A computational survey of distance to the site's neighbours and change in volume per atom in point defects in crystals that contain selenium

Using PBE+D3 within CP2K, we calculated the distance to the site's neighbours and change in volume per atom of 16 point defects in crystals that contain selenium. The results are collected in the table.

```
crystal      crystal structure                                                                 defect  mean distance to neighbours (Å)  change in volume (%)
GaInTeSe                   R3m                                                                 25% Pb                           2.9030                 4.431
In2SeS2                     Cc                                                               12.5% Br                           3.0162                 3.853
Sn2TeSeS2                 P3m1  Sb-doped, −0.75% biaxial strain in the (0001) plane, cell of 24 atoms                           2.8767                 2.917
Al2Se2BrCl                Pmm2    Te-doped, −1.2% biaxial strain in the (001) plane, cell of 24 atoms                           2.6228                 2.430
Cu3AsSe4                 I-42m                                                               8.33% Zn                           2.4707                 1.039
Sn4Se5S3                    Cm                                                               12.5% Bi                           2.8478                 0.801
Sn4Te3Se2S3                 Pm                                             Cl-doped, cell of 24 atoms                           2.8850                 0.469
GaSbTeSe2                  R3m                                             Bi-doped, cell of 35 atoms                           3.0262                 0.207
Sn2TeSe2S                 P3m1     Bi-doped, −1% biaxial strain in the (0001) plane, cell of 24 atoms                           3.1502                 0.120
Bi4Se3                    R-3m                                             Sb-doped, cell of 28 atoms                           2.9682                -0.502
In2Sb2Te5Se                 Cm                                                                 10% Bi                           3.0557                -0.696
CaSeO4                  I4_1/a                                             Cd-doped, cell of 24 atoms                           2.4819                -0.772
Ge2Se3S                   P3m1                                              P-doped, cell of 24 atoms                           2.4454                -1.134
CdHgTeSe                   R3m                                             Au-doped, cell of 28 atoms                           2.6788                -1.413
BiSbTe2Se                  R3m                                                                 25% Ge                           2.9938                -2.304
Cd2HgTe2Se                P3m1                                                                 25% As                           2.6309                -4.128
```

A comparison of the change in volume per atom with the distance to the site's neighbours yields no discernible pattern across this set. The largest distance to the site's neighbours in the table, 3.1502 Å, belongs to Bi-doped Sn2TeSe2S, and the smallest, 2.4454 Å, to P-doped Ge2Se3S.